The table below covers 19 crystals that contain gallium. For each one it gives the minimum direct gap and formation energy as I computed them with PBEsol in VASP.

| crystal | minimum direct gap (eV) | formation energy (eV/atom) |
|---|---|---|
| YAlGa2O6 (Cm) | 2.972 | -2.597 |
| YGaO3 (cubic perovskite) | 3.416 | -2.574 |
| GaBiO3 (R3c) | 3.262 | -1.612 |
| Sc2GaInN4 (P4mm) | 0.436 | -0.998 |
| LiGaS2 (P2_1) | 2.379 | -0.994 |
| AlGaS3 (R-3c) | 1.400 | -0.754 |
| YGa3N4 (P3m1) | 1.601 | -0.732 |
| GaCd2CuS4 (I-42m) | 0.599 | -0.594 |
| Y2GaIn3N6 (Cm) | 1.055 | -0.587 |
| AlGa2In2N5 (Imm2) | 0.878 | -0.524 |
| AlGa7P8 (P-4m2) | 1.431 | -0.423 |
| GaCuS2 (R-3m) | 1.389 | -0.389 |
| AlGa2As2P (Pm) | 1.116 | -0.386 |
| AlGaInP3 (Pmm2) | 1.213 | -0.375 |
| Ga4InP5 (I-4) | 1.507 | -0.358 |
| Ga4As3P (Pc) | 0.729 | -0.333 |
| Ga5As3N2 (C2) | 0.285 | -0.275 |
| GaInHgTe4 (Aem2) | 0.262 | -0.245 |
| Ga2InN3 (Immm) | 0.487 | -0.021 |

I get the largest minimum direct gap for YGaO3, 3.416 eV, and the smallest minimum direct gap for GaInHgTe4, 0.262 eV. I see a tendency for a larger minimum direct gap to come with a lower formation energy, with a few entries that don't follow it. I'd point to Ga4InP5 and Sc2GaInN4 as one exception. The minimum direct gap is 1.507 eV for Ga4InP5 and 0.436 eV for Sc2GaInN4, while the formation energy is -0.358 eV/atom for Ga4InP5 and -0.998 eV/atom for Sc2GaInN4, so the formation energy of Ga4InP5 is higher despite its larger minimum direct gap. The mean minimum direct gap is 3.217 eV among the 3 crystals that contain oxygen, against 1.048 eV among those that don't.